**Crystals of space group Pm: bulk modulus and formation energy**

The following table holds calculated bulk modulus and formation energy for 14 crystals of space group Pm. UPET 0.3.1 was used with PET-OMAD-S for all of them.

| crystal | bulk modulus (GPa) | formation energy (eV/atom) |
|---|---|---|
| Hf3NbAlSi3 | 143.1 | -0.7372 |
| Pt4Si3Ge | 180.2 | -0.6763 |
| Zn7CdTeSe3S4 | 63.8 | -0.6604 |
| Al4GaIn5As6P4 | 64.1 | -0.3042 |
| In3AgSbAsSe2 | 48.4 | -0.2298 |
| Ga3InSbAs2P | 58.9 | -0.2039 |
| AlGaIn5BP8 | 73.0 | -0.1694 |
| ZrSi7C8 | 196.6 | -0.1375 |
| Al2Ga5In3Sb10 | 46.6 | -0.0987 |
| Ga5In3Sb8 | 44.1 | -0.0889 |
| Al4GaIn5Sb10 | 45.4 | -0.0834 |
| Mg5Zn5Ag2 | 56.2 | -0.0023 |
| Hg2BiSbAs2 | 24.2 | 0.0703 |
| Sr6Ca5La3 | 16.3 | 0.1268 |

- Sr6Ca5La3 has the highest formation energy, with 0.1268 eV/atom. Hf3NbAlSi3 has the lowest, with -0.7372 eV/atom.
- The bulk modulus and the formation energy tend to move in opposite directions. There may be exceptions.
- Not every pair follows the trend. For ZrSi7C8, the bulk modulus is 196.6 GPa and the formation energy is -0.1375 eV/atom. For Zn7CdTeSe3S4, they are 63.8 GPa and -0.6604 eV/atom. So ZrSi7C8 has the higher bulk modulus but the higher formation energy.
- Group the crystals by whether they contain silicon. There are 3 that do, with a mean formation energy of -0.5170 eV/atom. The others have a mean formation energy of -0.1494 eV/atom.
- Compare Zn7CdTeSe3S4 with Al4GaIn5As6P4. The bulk modulus is almost equal, 63.8 GPa against 64.1 GPa. The formation energy is not, -0.6604 eV/atom against -0.3042 eV/atom.